Crystals that contain aluminium: volume per atom and density of states near the Fermi level

VASP 6.6.1 was used to calculate the volume per atom and density of states near the Fermi level of 19 crystals that contain aluminium with r2SCAN, and the results were entered in the table.

```
crystal      structure  volume per atom (Å³)  DOS within 0.2 eV of the Fermi level (states/eV per atom)
Al2B3Sb5           R3m                  22.5                                                      0.038
LiAl             Fd-3m                  15.9                                                      0.134
NbAl6W            Cmmm                  15.2                                                      0.351
Mo2AlC        P6_3/mmc                  13.2                                                      0.452
Al5Cu4Ag          C2/m                  14.5                                                      0.196
Al3Cu       Cu3Au type                  14.7                                                      0.340
AlSb         rock salt                  23.5                                                      0.540
Al5Ni4Pt        P4/mmm                  12.3                                                      0.399
TaAl2         fluorite                  20.2                                                      0.950
Al2CuPt           P4mm                  14.3                                                      0.307
Al2NiCu4Ag         R3m                  12.6                                                      0.292
Al2Ga        CdI2 type                  16.2                                                      0.360
AlInO2            R-3m                  11.5                                                      0.097
Al2SbP3           P3m1                  23.7                                                      0.239
AlW7              Cmmm                  15.8                                                      0.407
Al5CuPt2            Pm                  14.6                                                      0.286
Al4Ni3Rh         Im-3m                  12.2                                                      0.526
Al3Rh             R-3m                  15.0                                                      0.432
Al4Sb3As          Cmmm                  20.9                                                      0.426
```

Of the crystals listed, TaAl2 had the highest density of states near the Fermi level, 0.950 states/eV per atom, and Al2B3Sb5 had the lowest density of states near the Fermi level, 0.038 states/eV per atom. In these data, the density of states near the Fermi level did not follow the volume per atom in any recognisable way.